The table below lists elastic constant C11 and maximum zone-centre phonon frequency without LO shift for 10 crystals that contain scandium. All values were calculated with rev-vdW-DF2 in CP2K.

<table>
<tr><th>crystal</th><th>C11 (GPa)</th><th>max. phonon at Γ, no LO shift (cm⁻¹)</th></tr>
<tr><td>ScGaN2 (R-3m)</td><td>406.19</td><td>626.13</td></tr>
<tr><td>ScInN2 (R-3m)</td><td>367.75</td><td>574.96</td></tr>
<tr><td>ScInN2 (P3m1)</td><td>213.85</td><td>557.30</td></tr>
<tr><td>ScNbN2Cl2 (P-6m2)</td><td>188.48</td><td>685.94</td></tr>
<tr><td>ScNbBr2N2 (P-6m2)</td><td>184.10</td><td>713.52</td></tr>
<tr><td>Sc2Te2Se (R-3m)</td><td>86.79</td><td>255.89</td></tr>
<tr><td>ScSbTeSe2 (R3m)</td><td>86.53</td><td>247.07</td></tr>
<tr><td>Sc4GeTe7 (P-3m1)</td><td>79.05</td><td>253.35</td></tr>
<tr><td>ScGeBiTe4 (R3m)</td><td>73.21</td><td>218.11</td></tr>
<tr><td>ScGe2SbTe5 (R3m)</td><td>66.44</td><td>225.59</td></tr>
</table>

The elastic constant C11 ranges from 66.44 GPa for ScGe2SbTe5 to 406.19 GPa for ScGaN2. The trend is positive. Crystals whose maximum zone-centre phonon frequency without LO shift is higher usually show a higher elastic constant C11. ScNbBr2N2 and ScInN2 (R-3m) do not fit. With 713.52 cm⁻¹ against 574.96 cm⁻¹, ScNbBr2N2 has the higher maximum zone-centre phonon frequency without LO shift. Its elastic constant C11, 184.10 GPa, is nonetheless lower than that of ScInN2 (R-3m), 367.75 GPa. Grouped by whether they contain tellurium: mean elastic constant C11 is 78.40 GPa for the 5 that do and 272.07 GPa for those that do not.

Some of these crystals exist only on paper. Calculations like these do not show which ones can be made.